**Carbon vacancies: maximum gap near the Fermi level and outward shift of the neighbours**

For 7 carbon vacancies, the maximum gap near the Fermi level and outward shift of the neighbours were calculated with GFN1-xTB. The calculations were done in tblite. The table shows the results.

```
crystal,crystal structure,defect,max. gap near the Fermi level (eV),mean outward shift of neighbours (Å)
SiC,Amm2,"C vacancy (next to 2 C), +3% biaxial strain in the (001) plane, cell of 31 atoms",0.8,0.3
TiSi4C5,R3m,"C vacancy (site 5 of 5), cell of 39 atoms",0.7,-0.1
Si4SnC5,R3m,"C vacancy (site 2 of 5), cell of 29 atoms",0.6,-0.2
C,diamond,"C vacancy, cell of 53 atoms",4.9,0.1
Si5SnC6,P3m1,"C vacancy (site 5 of 6), cell of 47 atoms",0.2,-0.2
ZrSi5C6,R3,"C vacancy (site 4 of 4), cell of 23 atoms",0.7,0.0
Si7SnC8,Cm,"C vacancy (site 8 of 8), cell of 31 atoms",0.3,-0.1
```

Among these crystals, the maximum gap near the Fermi level is largest for the C vacancy in C, with 4.9 eV. It is smallest for the C vacancy in Si5SnC6, with 0.2 eV. Crystals with a larger outward shift of the neighbours tend to have a larger maximum gap near the Fermi level as well. This is a general trend and not a strict rule. The trend does not hold for the C vacancy in SiC and the C vacancy in C. The C vacancy in SiC has an outward shift of the neighbours of 0.3 Å, while the C vacancy in C has 0.1 Å. However, the C vacancy in SiC has a maximum gap near the Fermi level of 0.8 eV, which is smaller than the 4.9 eV of the C vacancy in C.